**Mean nearest-neighbour distance, formation energy and density for crystals that contain gallium: calculated values**

The table below gives the mean nearest-neighbour distance, formation energy and density of 16 crystals that contain gallium, as calculated with PBEsol in VASP 6.6.1. The mean atomic mass is not a result of the calculations but follows directly from the formula.

\begin{tabular}{lrrrrr}
\hline
crystal & structure & mean nearest-neighbour distance (Å) & formation energy (eV/atom) & mean atomic mass (u) & density (g/cm³) \\
\hline
ErScGaAu & F-43m & 2.982 & -0.722 & 119.73 & 9.74 \\
ErYGaCd & F-43m & 3.126 & -0.518 & 109.57 & 7.74 \\
Ga2FeTe4 & P-42m & 2.581 & -0.110 & 100.81 & 5.75 \\
Ga2CuPt & P4/mmm & 2.642 & -0.305 & 99.52 & 11.72 \\
Al2GaIn2Sb5 & C2 & 2.690 & -0.095 & 96.21 & 5.13 \\
GaIn4SbAs4 & I-4m2 & 2.616 & -0.162 & 95.05 & 5.58 \\
AlGaIn2Sb2As2 & Cm & 2.569 & -0.148 & 89.96 & 5.24 \\
Ga3SbAs2 & C222 & 2.492 & -0.226 & 80.13 & 5.42 \\
Ga2Se3 & R-3c & 2.526 & -0.415 & 75.27 & 5.88 \\
Ga4SbAs2P & Pc & 2.424 & -0.265 & 72.68 & 5.18 \\
Ga3InAsP3 & Cm & 2.384 & -0.312 & 61.48 & 4.65 \\
GaCuSeS & P3m1 & 2.299 & -0.406 & 61.08 & 5.01 \\
Ga2In2AsN3 & Fmm2 & 2.085 & -0.107 & 60.75 & 6.40 \\
V2Mn3Ga2Co & R3m & 2.452 & -0.306 & 58.13 & 8.34 \\
V3Ga3N8 & P-6 & 1.790 & -0.568 & 33.86 & 4.38 \\
Sc3Al3Ga2N8 & P3m1 & 1.951 & -1.315 & 29.21 & 4.02 \\
\hline
\end{tabular}

The largest mean nearest-neighbour distance in the table is found for ErYGaCd (3.126 Å), and the smallest for V3Ga3N8 (1.790 Å). The mean nearest-neighbour distance and the mean atomic mass broadly rise together: the crystals with a larger mean nearest-neighbour distance mostly have a higher mean atomic mass. This does not hold for Al2GaIn2Sb5 and Ga2FeTe4. The mean nearest-neighbour distance of Al2GaIn2Sb5 is larger (2.690 Å against 2.581 Å), but its mean atomic mass is lower, at 96.21 u against 100.81 u. V2Mn3Ga2Co and Ga3InAsP3 also depart from the tendency. Of the two, the larger mean nearest-neighbour distance belongs to V2Mn3Ga2Co (2.452 Å versus 2.384 Å), whereas the mean atomic mass of V2Mn3Ga2Co, 58.13 u, is lower than the 61.48 u of Ga3InAsP3.